Table of mean nearest-neighbour distance and density for crystals that contain potassium

For 10 crystals that contain potassium, the mean nearest-neighbour distance and density were calculated with r2SCAN+D3(BJ), using the unnamed plane-wave code, and are given below. No calculation was needed for the mean atomic mass, which followed from the formula.

| crystal | mean nearest-neighbour distance (Å) | mean atomic mass (u) | density (g/cm³) |
|---|---|---|---|
| KC3 (I4/mcm) | 2.0195 | 18.78 | 1.11 |
| KZnF3 (cubic perovskite) | 2.1828 | 32.29 | 4.09 |
| KP3 (I4/mcm) | 2.4782 | 33.00 | 1.20 |
| K2S3 (Cmc2_1) | 2.5075 | 34.88 | 2.20 |
| KTi2BiO6 (C2/m) | 1.9687 | 43.98 | 4.53 |
| K2SeS2 (Cmc2_1) | 2.6306 | 44.26 | 2.72 |
| K4CdAsP (R3m) | 2.9270 | 53.53 | 2.45 |
| CsKNa2Se2 (P-4m2) | 3.2248 | 62.66 | 2.94 |
| K2Se3 (Cmc2_1) | 2.7455 | 63.02 | 3.51 |
| K3Li3Bi2 (P-6m2) | 3.1942 | 69.51 | 3.47 |

In most cases, a higher mean atomic mass went with a larger mean nearest-neighbour distance. One counterexample was KTi2BiO6, whose mean atomic mass of 43.98 u was higher than that of KZnF3, at 32.29 u. Its mean nearest-neighbour distance, 1.9687 Å, was nevertheless smaller than the 2.1828 Å found for KZnF3.

The mean atomic mass of KTi2BiO6, 43.98 u, was close to that of K2SeS2, 44.26 u. Their mean nearest-neighbour distances differed clearly, however: 1.9687 Å against 2.6306 Å. The calculated mean nearest-neighbour distance was largest for CsKNa2Se2 (3.2248 Å) and smallest for KTi2BiO6 (1.9687 Å).

Some of these crystals exist only on paper, and calculations of this kind could not show whether all of them can be made.